### Effective hole mass, effective electron mass and band gap of crystals of four elements

Below are effective hole mass, effective electron mass and band gap of 13 crystals of four elements. The values come from PBE+U calculations run in SIESTA. Structures were relaxed beforehand with PBEsol.

```
crystal     structure  hole mass (mₑ)  electron mass (mₑ)  band gap (eV)
HfSi2GeO8          Pm           5.334                0.67           3.56
KHf2BiO6         Amm2           1.753                1.07           3.52
KLaHf2O6         Amm2           1.335                0.63           3.52
Mg4TiSnO8       F-43m           1.034                0.34           3.05
Li2TaNbO6         R-3           1.729                0.61           2.78
Ba3ZrAl2O8         Cm           1.706                0.56           2.78
Li2TaAsO6         R-3           2.277                0.67           2.65
BaCaTi2O6        Amm2           1.248                0.78           2.55
GaFeAs2O6          R3           1.522                1.78           1.68
HfGeSn2O8          Pm           2.485                0.32           1.54
CuAuRe2O8         I-4           1.949                0.95           1.18
Mn2MoSiO7          Cm           1.455                2.22           0.96
Cu2SeSO8         Amm2           1.548                0.83           0.52
```

Effective hole mass is largest for HfSi2GeO8, at 5.334 mₑ, and smallest for Mg4TiSnO8, at 1.034 mₑ. In this set, effective hole mass does not follow effective electron mass in any clear way. The 4 crystals that contain hafnium have a mean effective hole mass of 2.727 mₑ. The others average 1.608 mₑ.